We calculated the band gaps of 12 crystals of space group C2/m with rev-vdW-DF2, using CP2K, and collect the results in the table below. Structural relaxation had been carried out separately with PBE+D3(BJ) before the properties were computed. The mean atomic mass is determined by the composition and is therefore not an outcome of the calculations.

```
crystal     band gap (eV)  mean atomic mass (u)
ZrHfS4                0.7                 66.33
ZrHf2TaSe8            0.0                105.08
ZnPS3                 1.9                 38.51
NbWSe4                0.0                 98.77
Li2Nb4O11             2.6                 33.03
CdAsTe3               0.0                114.03
WMoSe4                0.8                 99.28
Hf2TiS6               0.3                 66.36
ZrHf2Se2S4            0.6                 81.60
HfPt2SnS8             0.5                 78.65
Pt2SnSe6              0.2                109.19
Ta2PdS6               0.0                 73.41
```

For the majority of entries, a crystal whose mean atomic mass is higher than that of another has a smaller band gap. Comparing WMoSe4 and Hf2TiS6 shows a deviation from this behaviour, since WMoSe4 combines a higher mean atomic mass (99.28 u against 66.36 u) with a band gap that is larger (0.8 eV against 0.3 eV). A further exception concerns Pt2SnSe6 and NbWSe4: Pt2SnSe6 has the higher mean atomic mass (109.19 u against 98.77 u), yet its band gap of 0.2 eV is larger than the 0.0 eV found for NbWSe4.